# Table: work function, mean nearest-neighbour distance, density of states near the Fermi level and surface energy of films with (010) faces that contain carbon

The following 11 films with (010) faces that contain carbon were calculated with PBEsol in VASP. The table gives their work function, mean nearest-neighbour distance, density of states near the Fermi level and surface energy.

| crystal | crystal structure | film | work function (eV) | mean nearest-neighbour distance (Å) | DOS within 0.2 eV of the Fermi level (states/eV per atom) | surface energy (J/m²) |
|---|---|---|---|---|---|---|
| Ta2MoCN2(010) | Amm2 | 18.2 Å | 4.444 | 2.0355 | 0.375 | 3.62 |
| Ti2WMoC4(010) | C2/m | 6.1 Å | 4.250 | 2.0519 | 0.481 | 3.31 |
| W6C5(010) | C2/m | 13.7 Å | 4.716 | 2.1218 | 0.450 | 3.09 |
| VW2CN2(010) | Amm2 | 5.7 Å | 4.509 | 2.0427 | 0.609 | 3.07 |
| Ta2SeC(010) | Imm2 | 8.1 Å | 4.580 | 2.2766 | 0.556 | 2.31 |
| HfTa2C3(010) | Immm | 4.5 Å | 3.275 | 2.1635 | 0.407 | 2.08 |
| Hf3C2N(010) | Immm | 6.8 Å | 3.233 | 2.2313 | 0.242 | 1.93 |
| TaNbVC3(010) | Imm2 | 4.4 Å | 3.585 | 2.0863 | 0.438 | 1.78 |
| ZrHf2CN2(010) | Imm2 | 6.8 Å | 2.613 | 2.2073 | 0.248 | 1.75 |
| HfTi2CN2(010) | Immm | 6.6 Å | 2.999 | 2.1149 | 0.282 | 1.56 |
| TaNbCN(010) | Pmm2 | 11.0 Å | 3.556 | 2.1414 | 0.378 | 1.56 |

In general, a larger work function goes with a higher density of states near the Fermi level in this table. Ta2MoCN2(010) is an exception to this: its work function is larger than that of HfTa2C3(010) (4.444 eV against 3.275 eV), yet its density of states near the Fermi level is lower (0.375 states/eV per atom against 0.407 states/eV per atom).

The comparison of W6C5(010) with VW2CN2(010) gives another exception. Although W6C5(010) has a larger work function (4.716 eV versus 4.509 eV), its density of states near the Fermi level is lower: 0.450 states/eV per atom against 0.609 states/eV per atom for VW2CN2(010). The density of states near the Fermi level ranges from 0.242 states/eV per atom for Hf3C2N(010) to 0.609 states/eV per atom for VW2CN2(010).